## Crystals that contain oxygen and their calculated minimum optical phonon frequency, maximum zone-centre phonon frequency without LO shift and density

The minimum optical phonon frequency, maximum zone-centre phonon frequency without LO shift and density of 9 crystals that contain oxygen, calculated at the MACE-MPA-0 level with MACE 0.3.16, are listed in the table. Mean atomic masses were obtained from the formulae rather than from the calculations.

| crystal | structure | mean atomic mass (u) | min. optical phonon at Γ (cm⁻¹) | max. phonon at Γ, no LO shift (cm⁻¹) | density (g/cm³) |
|---|---|---|---|---|---|
| HfNbV2O8 | C2/m | 42 | −351.43 | 670.01 | 5.95 |
| GeO2 | P6_222 | 35 | −87.45 | 932.52 | 3.45 |
| SrTiGa2O6 | P4/mmm | 37 | −316.22 | 767.39 | 5.49 |
| PbSb2As2O9 | I4/mmm | 53 | −267.39 | 782.85 | 5.85 |
| KLaRuSnO6 | F-43m | 49 | −226.79 | 762.88 | 6.22 |
| TiCdSi2O7 | C2 | 30 | 11.00 | 977.01 | 4.20 |
| MgCd4O5 | I-4 | 55 | 80.17 | 475.64 | 5.78 |
| NaInO | P4_222 | 51 | −237.04 | 404.98 | 3.85 |
| BaMgZrTiO6 | F-43m | 40 | −246.82 | 807.00 | 4.91 |

As a general tendency, crystals whose mean atomic mass is higher have a lower maximum zone-centre phonon frequency without LO shift. This tendency is not followed by PbSb2As2O9 and HfNbV2O8. Although the mean atomic mass of PbSb2As2O9 is higher (53 u against 42 u), its maximum zone-centre phonon frequency without LO shift of 782.85 cm⁻¹ is higher than the 670.01 cm⁻¹ of HfNbV2O8. When the crystals are divided according to whether they contain titanium, mean maximum zone-centre phonon frequencies without LO shift of 850.47 cm⁻¹ (for the 3 that do) and 671.48 cm⁻¹ (for the others) are obtained. The upper end of the maximum zone-centre phonon frequency without LO shift range is occupied by TiCdSi2O7 (977.01 cm⁻¹) and the lower end by NaInO (404.98 cm⁻¹).

Negative entries in the table denote imaginary phonon frequencies, which indicate that the structure is not stable in this form.